Point defects in crystals that contain indium, calculated maximum gap near the Fermi level and defect formation energy

Below are maximum gap near the Fermi level and defect formation energy for 9 point defects in crystals that contain indium. These are calculated values, obtained with PBEsol in SIESTA 5.4.2.

\begin{tabular}{lrrrr}
\hline
crystal & crystal structure & defect & max. gap near the Fermi level (eV) & defect formation energy (eV) \\
\hline
AlIn4P5 & Cm & In vacancy (site 4 of 4), cell of 29 atoms & 1.1 & 4.170 \\
In2AsP & Pmm2 & In vacancy (site 1 of 6), cell of 23 atoms & 0.2 & 3.641 \\
Sc5InN6 & P2/m & N vacancy (site 1 of 4), cell of 23 atoms & 0.3 & 2.830 \\
Al2InSb3 & I-4m2 & In vacancy, cell of 29 atoms & 0.7 & 2.213 \\
InAlSb2 & Pmn2\_1 & In vacancy, cell of 31 atoms & 0.4 & 2.080 \\
Al2InP3 & P3m1 & P-on-In antisite, −2.4\% biaxial strain in the (0001) plane, cell of 24 atoms & 0.5 & 1.301 \\
Al2GaInO6 & R3 & In-on-Ga antisite, cell of 40 atoms & 3.0 & 1.123 \\
ScZnInO4 & R3m & O interstitial, +3\% biaxial strain in the (0001) plane, cell of 29 atoms & 1.5 & 0.746 \\
AlGaIn2O6 & Cm & Ga-on-In antisite (site 1 of 2), cell of 30 atoms & 1.8 & -0.649 \\
\hline
\end{tabular}

The maximum gap near the Fermi level and the defect formation energy tend to move in opposite directions in this table. The tendency does not hold for the In vacancy in AlIn4P5 and the In vacancy in InAlSb2. Here the In vacancy in AlIn4P5 has the larger maximum gap near the Fermi level, 1.1 eV against 0.4 eV, but a higher defect formation energy, 4.170 eV against 2.080 eV. The mean maximum gap near the Fermi level is 2.1 eV for crystals that contain oxygen, of which there are 3. For the rest it is 0.5 eV. Each defect is neutral. Its energy assumes that atoms are exchanged with the pure elements.